# Results for crystals of space group P2_1 that contain oxygen: band gap and formation energy

Here we turn to 16 crystals of space group P2_1 that contain oxygen. Their band gap and formation energy, as listed in the table, come from calculations with PBE performed in VASP. The mean atomic mass is not a calculated result. It follows directly from the chemical formula.

```
crystal    band gap (eV)  mean atomic mass (u)  formation energy (eV/atom)
HfSi2SnO8            3.3                  40.1                     -2.5627
Hf2AsBrO2            1.2                  90.6                     -2.1271
ScTaO4               3.2                  48.3                     -3.1638
ScNbO4               2.7                  33.6                     -3.0698
AlPO4                5.5                  20.3                     -2.6709
LuVO4                1.8                  48.3                     -2.7633
HfTiO4               2.5                  48.4                     -3.2649
ZrSnO4               2.9                  45.7                     -2.2646
YTaO4                3.1                  55.6                     -3.2052
TiSiO4               3.6                  23.3                     -2.9135
HfMoO4               0.0                  56.4                     -2.5658
HfNbO4               0.0                  55.9                     -3.0019
TaVO4                0.4                  49.3                     -2.5563
SnCO4                1.6                  32.5                     -1.2022
TiSnO4               2.7                  38.4                     -2.1722
WMoO6                1.3                  47.0                     -2.0600
```

The table shows a general tendency for the mean atomic mass to decrease with increasing band gap, even if individual crystals depart from it. A comparison of ScTaO4 with SnCO4 runs the other way. With 3.2 eV against 1.6 eV, the band gap of ScTaO4 is larger, while its mean atomic mass, 48.3 u against 32.5 u, is higher. Another departure concerns YTaO4, whose band gap of 3.1 eV is larger than the 1.3 eV of WMoO6. Even so, the mean atomic mass of YTaO4 (55.6 u) is higher than that of WMoO6 (47.0 u).